### On the elastic constant C12, band gap and volume per atom of crystals that contain barium

Each of the 7 crystals that contain barium in the table has been treated with PBE in SIESTA, and the elastic constant C12, band gap and volume per atom given there are the results of these calculations.

```
crystal          structure  C12 (GPa)  band gap (eV)  volume per atom (Å³)
BaRuO3    cubic perovskite         93          0.000                 13.31
Ba2MgWO6             Fm-3m         82          2.800                 13.76
BaTaO3    cubic perovskite         97          0.000                 14.01
BaCd2P2              P-3m1         33          0.779                 25.91
BaCd2As2             P-3m1         35          0.238                 27.98
BaCd2Sb2             P-3m1         27          0.000                 32.74
BaInAs                P3m1         20          0.888                 33.91
```

The table shows a general tendency for the volume per atom to decrease with increasing elastic constant C12, even if individual crystals depart from it. A comparison of BaTaO3 with BaRuO3 runs the other way. With 97 GPa against 93 GPa, the elastic constant C12 of BaTaO3 is higher, while its volume per atom, 14.01 Å³ against 13.31 Å³, is larger. In the series BaCd2P2 33 GPa, BaCd2As2 35 GPa, BaCd2Sb2 27 GPa, one element is replaced at each step by the next member down its group, but the elastic constant C12 does not change in one direction throughout. Splitting the table, one finds a mean elastic constant C12 of 91 GPa among the 3 crystals that contain oxygen and of 29 GPa among the others.